Here are volume per atom and minimum direct gap for 7 crystals of space group R-3m that contain nitrogen. None of these are measured. They were calculated with PBE in Quantum ESPRESSO.

| crystal | volume per atom (Å³) | minimum direct gap (eV) |
|---|---|---|
| Ba2BrN | 30.0 | 1.146 |
| TaAuN2 | 13.6 | 0.399 |
| YIn3N4 | 13.4 | 0.494 |
| Li7Ag2N3 | 11.8 | 1.185 |
| Hf3Si3N8 | 11.0 | 1.908 |
| Sc3Al2N5 | 10.3 | 1.550 |
| Ga3AlN4 | 9.4 | 1.436 |

The largest volume per atom in the table belongs to Ba2BrN. The smallest belongs to Ga3AlN4. Volume per atom and minimum direct gap tend to move in opposite directions. Where the volume per atom is larger, the minimum direct gap is usually smaller. The tendency does not hold for Hf3Si3N8 and Ga3AlN4. The volume per atom is 11.0 Å³ for Hf3Si3N8 and 9.4 Å³ for Ga3AlN4. The minimum direct gap is 1.908 eV for Hf3Si3N8 and 1.436 eV for Ga3AlN4, so larger for Hf3Si3N8.